The maximum shift of a host atom and defect formation energy of hydrogen interstitials in crystals that contain rhodium

The table below gives the maximum shift of a host atom and defect formation energy of 7 hydrogen interstitials in crystals that contain rhodium. All values come from PBEsol calculations carried out in VASP.

```
crystal,crystal structure,defect,max. shift of a host atom (Å),defect formation energy (eV)
PtRh,R-3m,"H interstitial, cell of 33 atoms",0.1,0.216
Al3Rh,Cu3Au type,"H interstitial, cell of 33 atoms",0.0,0.974
NaRhO2,R-3m,"H interstitial, cell of 29 atoms",0.4,1.472
RhO2,P4_2/mnm,"H interstitial, cell of 25 atoms",0.3,-0.700
Rh,fcc,"H interstitial, cell of 28 atoms",0.0,0.085
YRh2,cubic Laves,"H interstitial, cell of 25 atoms",0.1,0.059
NiRhAs,P4/nmm,"H interstitial, cell of 25 atoms",0.1,1.026
```

Among these crystals, the H interstitial in NaRhO2 has the highest defect formation energy, 1.472 eV, and the H interstitial in RhO2 the lowest, -0.700 eV. In this table the maximum shift of a host atom and the defect formation energy show no clear relation.